# Density of states near the Fermi level and mean nearest-neighbour distance of films that contain oxygen

PBEsol calculations with VASP were performed for 10 films that contain oxygen, and the resulting density of states near the Fermi level and mean nearest-neighbour distance are given in the table.

```
crystal           crystal structure                     film  DOS within 0.2 eV of the Fermi level (states/eV per atom)  mean nearest-neighbour distance (Å)
RhWS2O2(010)                   Cmmm                   16.0 Å                                                      0.665                                2.111
V3Mo3Se2O10(010)                  –  10 Å, Se at the surface                                                      0.775                                1.978
NiO(110)                  rock salt                    5.8 Å                                                      0.792                                1.975
TaWO4(100)                     Cmmm                   14.0 Å                                                      0.462                                1.974
IrO2(100)                         –   11 Å, O at the surface                                                      0.784                                1.955
TiIrO4(100)                    Cmmm                    9.6 Å                                                      0.638                                1.926
LiVO2(11-20)                   R-3m                    6.9 Å                                                      0.529                                1.911
TcO2(010)                    P2_1/c                    7.1 Å                                                      0.591                                1.905
Ti2Ru3O10(001)                    –   8 Å, Ti at the surface                                                      0.510                                1.855
MnAsO3(11-20)                   R3m                   10.9 Å                                                      0.167                                1.853
```

A larger mean nearest-neighbour distance is generally accompanied by a higher density of states near the Fermi level, although the trend is not strict. An exception is provided by TaWO4(100) and TcO2(010): TaWO4(100) has the larger mean nearest-neighbour distance (1.974 Å against 1.905 Å), yet its density of states near the Fermi level is lower (0.462 states/eV per atom against 0.591 states/eV per atom). Another deviation is observed for RhWS2O2(010) relative to NiO(110). The mean nearest-neighbour distance of RhWS2O2(010) is larger, at 2.111 Å compared with 1.975 Å, whereas its density of states near the Fermi level is lower, at 0.665 states/eV per atom compared with 0.792 states/eV per atom. Similar mean nearest-neighbour distances are obtained for V3Mo3Se2O10(010) and TaWO4(100) (1.978 Å against 1.974 Å), whereas their densities of states near the Fermi level are clearly distinct (0.775 states/eV per atom against 0.462 states/eV per atom). The highest density of states near the Fermi level is found for NiO(110) (0.792 states/eV per atom), the lowest for MnAsO3(11-20) (0.167 states/eV per atom).